**Calculated surface energy and mean nearest-neighbour distance of films with (110) faces**

10 films with (110) faces listed. Their surface energy and mean nearest-neighbour distance were calculated with PET-MAD-S 1.6, run in UPET 0.3.1.

| crystal | crystal structure | film | surface energy (J/m²) | mean nearest-neighbour distance (Å) |
|---|---|---|---|---|
| Ru(110) | fcc | 5.3 Å | 3.07 | 2.5597 |
| Cu(110) | fcc | 6.3 Å | 1.87 | 2.4445 |
| Sc3In2N5(110) | I4/mmm | 6.8 Å | 1.18 | 2.2258 |
| LaMgHg2(110) | Heusler | 5.3 Å | 0.78 | 3.1438 |
| BiVO4(110) | I4_1/amd | 7.7 Å | 0.63 | 1.8110 |
| MgWO4(110) | I4_1/amd | 9.5 Å | 0.59 | 1.8267 |
| ZnTe(110) | zinc blende | 6.5 Å | 0.38 | 2.5981 |
| HgS(110) | zinc blende | 4.2 Å | 0.20 | 2.4708 |
| TlI(110) | CsCl type | 14.9 Å | 0.15 | 3.5931 |
| CuCl(110) | zinc blende | 3.8 Å | 0.13 | 2.2194 |

For surface energy, Ru(110) is at the top with 3.07 J/m² and CuCl(110) at the bottom with 0.13 J/m². Sorting by surface energy says little about mean nearest-neighbour distance here.